A table of density of states near the Fermi level, substitution energy and distance to the site's neighbours for titanium-doped crystals

Here are the density of states near the Fermi level, substitution energy and distance to the site's neighbours I calculated for 17 titanium-doped crystals, using PBEsol as implemented in the unnamed plane-wave code.

| crystal | crystal structure | defect | DOS within 0.4 eV of the Fermi level (states/eV per atom) | substitution energy (eV) | mean distance to neighbours (Å) |
|---|---|---|---|---|---|
| IrO2 | rutile | Ti-doped, cell of 24 atoms | 0.4 | -6.298 | 1.96 |
| TaWN2 | Pmm2 | Ti-doped, cell of 32 atoms | 0.4 | -1.928 | 2.19 |
| VO2 | P4_2/mnm | Ti-doped, cell of 24 atoms | 0.5 | -1.837 | 1.95 |
| W2C | P-31m | Ti-doped, cell of 27 atoms | 0.5 | -1.819 | 2.10 |
| VWN2 | Pmm2 | Ti-doped, cell of 32 atoms | 0.4 | -1.338 | 2.12 |
| NbB2 | P6/mmm | Ti-doped, cell of 24 atoms | 0.3 | -1.142 | 2.40 |
| Nb3S4 | P6_3/m | Ti-doped, cell of 28 atoms | 0.4 | -0.688 | 2.60 |
| TaWSi4 | Cmmm | Ti-doped, cell of 36 atoms | 0.3 | -0.174 | 2.62 |
| Sc2C | CdI2 type | Ti-doped, cell of 27 atoms | 0.8 | -0.053 | 2.07 |
| ZrHf2CN2 | I4/mmm | Ti-doped, cell of 30 atoms | 0.2 | 0.116 | 2.24 |
| Zr5Al2C3 | R-3m | Ti-doped, cell of 30 atoms | 0.4 | 0.158 | 2.16 |
| ZrNb3C4 | R-3m | Ti-doped, cell of 32 atoms | 0.3 | 0.178 | 2.23 |
| ZrTa2C3 | P-3m1 | Ti-doped, cell of 24 atoms | 0.3 | 0.219 | 2.24 |
| V | bcc | Ti-doped, cell of 32 atoms | 1.6 | 0.291 | 2.62 |
| ZrAl3 | I4/mmm | Ti-doped, cell of 32 atoms | 0.3 | 0.486 | 2.85 |
| TaV2 | cubic Laves | Ti-doped, cell of 24 atoms | 1.3 | 0.611 | 2.56 |
| Y4ScAs5 | I4/m | Ti-doped, cell of 40 atoms | 0.2 | 1.384 | 2.71 |

The substitution energy and the distance to the site's neighbours broadly go together here, so that a higher substitution energy usually comes with a larger distance to the site's neighbours. An example that does not follow the pattern is Ti-doped Zr5Al2C3, whose substitution energy of 0.158 eV exceeds the -1.142 eV of Ti-doped NbB2, while the distance to the site's neighbours of Ti-doped Zr5Al2C3 (2.16 Å) is smaller than that of Ti-doped NbB2 (2.40 Å).

The defects are all neutral, and their energies refer to atoms exchanged with the pure elements.